# Overview of density and mean nearest-neighbour distance for crystals of three elements

Below are 11 crystals of three elements with their density and mean nearest-neighbour distance. All values were calculated with optB86b-vdW in VASP 6.6.1.

| crystal | density (g/cm³) | mean nearest-neighbour distance (Å) |
|---|---|---|
| Sc3Ga2N5 (I4/mmm) | 5.34 | 2.10 |
| Hf3C2N (P-3m1) | 13.07 | 2.28 |
| YHSe (P-6m2) | 5.70 | 2.45 |
| Y3GaO (Pm-3m) | 5.76 | 2.53 |
| Re2TeSe3 (P-3m1) | 9.61 | 2.56 |
| SnPbAs2 (R3m) | 5.83 | 2.68 |
| InTl3S4 (I422) | 6.92 | 2.78 |
| CsGaCl3 (cubic perovskite) | 3.79 | 2.78 |
| GaInBi2 (P-4m2) | 7.02 | 2.82 |
| LiCdAu6 (P4/mmm) | 15.70 | 2.86 |
| CsInCl3 (cubic perovskite) | 3.75 | 2.92 |

The mean nearest-neighbour distance ranges from 2.10 Å for Sc3Ga2N5 up to 2.92 Å for CsInCl3. The mean nearest-neighbour distance does not follow the density in any clear way in this set.